## Comparing outward shift of the neighbours, maximum shift of a host atom and defect formation energy across point defects in crystals that contain phosphorus

We calculated outward shift of the neighbours, maximum shift of a host atom and defect formation energy for 16 point defects in crystals that contain phosphorus. The method was MACE-MPA-0 and the program was MACE. The results are collected in the table below.

| crystal | crystal structure | defect | mean outward shift of neighbours (Å) | max. shift of a host atom (Å) | defect formation energy (eV) |
|---|---|---|---|---|---|
| MoP | P6_3/mmc | P-on-Mo antisite (site 2 of 2), cell of 32 atoms | 0.0 | 0.05 | 4.793 |
| Ca4SbPO | I4mm | O vacancy, cell of 34 atoms | 0.1 | 0.13 | 6.759 |
| Ga2In2As3P | R3m | As-on-In antisite (next to 4 As), cell of 32 atoms | 0.0 | 0.08 | 1.188 |
| Ga4InP5 | R3m | Ga vacancy (site 3 of 4), cell of 29 atoms | -0.1 | 0.17 | 3.034 |
| SnPS3 | Pc | S vacancy (site 1 of 6), cell of 39 atoms | -0.2 | 1.05 | 0.960 |
| Al2AsP | P-4m2 | As-on-P antisite, cell of 32 atoms | 0.1 | 0.07 | 0.294 |
| BP | zinc blende | P-on-B antisite, cell of 32 atoms | 0.2 | 0.19 | 2.780 |
| Ga4AsP3 | Amm2 | P vacancy (site 2 of 2), cell of 31 atoms | -0.3 | 0.51 | 2.764 |
| Al4SbAsP2 | Cm | P vacancy (site 2 of 2), cell of 31 atoms | -0.4 | 1.42 | 3.386 |
| AlGa2P3 | P3m1 | Al vacancy (site 1 of 2), cell of 35 atoms | -0.1 | 0.18 | 3.765 |
| SrCuP | P6_3/mmc | Cu-on-P antisite, cell of 24 atoms | 0.2 | 0.15 | 2.837 |
| Ga4Sb2AsP | Cm | Ga-on-Sb antisite (site 1 of 2), cell of 32 atoms | -0.2 | 0.21 | 0.633 |
| Mg2VGaP4 | I-4 | Ga-on-V antisite, cell of 32 atoms | 0.1 | 0.10 | -0.092 |
| ZrRuP | P-62m | Zr vacancy, cell of 26 atoms | 0.0 | 0.26 | 3.007 |
| AlIn2P3 | P3m1 | P vacancy (next to 3 Al and 1 In), cell of 23 atoms | -0.2 | 0.88 | 2.851 |
| GaInP2 | R-3m | Ga-on-P antisite, cell of 28 atoms | 0.2 | 0.29 | 0.028 |

The O vacancy in Ca4SbPO has the highest defect formation energy in the table, 6.759 eV. At the other end, the Ga-on-V antisite in Mg2VGaP4 has the lowest defect formation energy, -0.092 eV. Knowing the outward shift of the neighbours of a crystal here tells us little about its defect formation energy. The two are not clearly related. All defects here carry no charge, and their energies refer to atoms exchanged with the pure elements.